**Silver-doped crystals: computed distance to the site's neighbours, substitution energy and gap between filled and empty levels**

This table holds 6 silver-doped crystals. Its columns give the distance to the site's neighbours, substitution energy and gap between filled and empty levels. All values came from rVV10 calculations in the unnamed plane-wave code.

| crystal | crystal structure | defect | mean distance to neighbours (Å) | substitution energy (eV) | gap between filled and empty levels (eV) |
|---|---|---|---|---|---|
| GeSb2Te4 | R3m | Ag-doped, cell of 28 atoms | 3.070 | 0.60 | 0.000 |
| PbO | Pbcm | Ag-doped, cell of 32 atoms | 2.263 | 2.96 | 0.170 |
| GeBi2Te4 | R-3m | Ag-doped, cell of 28 atoms | 3.087 | 1.24 | 0.000 |
| SnS2 | CdI2 type | Ag-doped, cell of 27 atoms | 2.582 | 2.48 | 0.000 |
| CuSiO3 | Pmma | Ag-doped, cell of 40 atoms | 2.098 | 1.62 | 0.595 |
| MoO3 | P2_1/m | Ag-doped, cell of 32 atoms | 2.059 | 12.36 | 0.080 |

Among the crystals that contain oxygen, 3 in all, the gap between filled and empty levels averaged 0.282 eV. The remaining crystals averaged 0.000 eV. We saw a tendency in the table. Where the gap between filled and empty levels was larger, the distance to the site's neighbours was mostly smaller. Compare Ag-doped PbO with Ag-doped MoO3. The gap between filled and empty levels of Ag-doped PbO was 0.170 eV, that of Ag-doped MoO3 was 0.080 eV. The distance to the site's neighbours came to 2.263 Å and 2.059 Å. So the distance to the site's neighbours of Ag-doped PbO was larger, against the tendency. Neutral defects were used. Each energy counted atoms as exchanged with the pure elements.